Crystals of space group Pnma: mean nearest-neighbour distance and minimum direct gap

rSCAN calculations in VASP 6.6.1 supplied the mean nearest-neighbour distance and minimum direct gap of the 6 crystals of space group Pnma in the following table. The column of mean atomic mass derives from the formula alone, not from the calculations.

| crystal | mean nearest-neighbour distance (Å) | mean atomic mass (u) | minimum direct gap (eV) |
|---|---|---|---|
| YbH2 | 2.24 | 58 | 4.5 |
| HfO2 | 2.13 | 70 | 3.9 |
| TiSO5 | 1.55 | 23 | 2.6 |
| YHO2 | 1.48 | 30 | 5.4 |
| ScHO2 | 1.44 | 19 | 5.2 |
| GaHO2 | 1.39 | 26 | 4.4 |

No crystal in the table exceeds YbH2 in mean nearest-neighbour distance (2.24 Å), and none falls below GaHO2 (1.39 Å). The mean atomic mass and the mean nearest-neighbour distance broadly go together: crystals whose mean atomic mass is higher mostly have a larger mean nearest-neighbour distance. An exception is HfO2: its mean atomic mass is higher than that of YbH2 (70 u against 58 u), yet its mean nearest-neighbour distance is smaller (2.13 Å against 2.24 Å).